**Crystals of space group P4/mmm compared by elastic constant C12 and density of states near the Fermi level**

Below are the elastic constant C12 and density of states near the Fermi level of 7 crystals of space group P4/mmm. Each value was computed with PBEsol in VASP 6.6.1.

| crystal | C12 (GPa) | DOS within 0.2 eV of the Fermi level (states/eV per atom) |
|---|---|---|
| NiPt2Ru | 246.4 | 1.541 |
| TaCo2Ir | 256.2 | 0.815 |
| HfAl | 80.1 | 0.722 |
| NiRuGe2 | 142.7 | 0.498 |
| Hf2CN | 174.2 | 0.216 |
| Cd3SnSe4 | 59.9 | 0.166 |
| Cs2AgAsCl6 | 22.7 | 0.124 |

In most of the table, where the density of states near the Fermi level is higher, the elastic constant C12 is higher as well. The tendency does not hold for HfAl and Hf2CN. The density of states near the Fermi level of HfAl, 0.722 states/eV per atom, is higher than that of Hf2CN, 0.216 states/eV per atom, but its elastic constant C12, 80.1 GPa, is lower than the 174.2 GPa of Hf2CN. No crystal in the table exceeds the elastic constant C12 of TaCo2Ir, which is 256.2 GPa, and none falls below that of Cs2AgAsCl6, which is 22.7 GPa.